### Mean nearest-neighbour distance, elastic constant C12 and Young's modulus of crystals of space group R-3c

Listed below are the mean nearest-neighbour distance, elastic constant C12 and Young's modulus of 12 crystals of space group R-3c. All values were calculated with PET-OMat-S using UPET.

| crystal | mean nearest-neighbour distance (Å) | C12 (GPa) | Young's modulus (GPa) |
|---|---|---|---|
| CrAl5 | 2.69 | 40.98 | 161.4 |
| NbAl5 | 2.77 | 44.43 | 173.8 |
| Al2Se3 | 2.55 | 52.96 | 96.3 |
| Al2S3 | 2.40 | 63.78 | 130.3 |
| Al5Ru | 2.73 | 66.77 | 117.7 |
| Ga2S3 | 2.42 | 74.86 | 62.6 |
| ScBO3 | 1.54 | 118.93 | 200.6 |
| InBO3 | 1.55 | 121.90 | 181.4 |
| AlBO3 | 1.50 | 139.31 | 311.7 |
| GaBO3 | 1.51 | 141.36 | 244.6 |
| Al2O3 | 1.87 | 145.78 | 367.5 |
| VBO3 | 1.52 | 153.19 | 207.8 |

Where the elastic constant C12 is higher, the mean nearest-neighbour distance is usually smaller. Al5Ru does not follow this tendency. Compared with Al2Se3, it has the higher elastic constant C12 (66.77 GPa against 52.96 GPa), but the larger mean nearest-neighbour distance (2.73 Å against 2.55 Å). A mean nearest-neighbour distance of 2.77 Å is calculated for NbAl5, the largest value in the table. The smallest, 1.50 Å, belongs to AlBO3.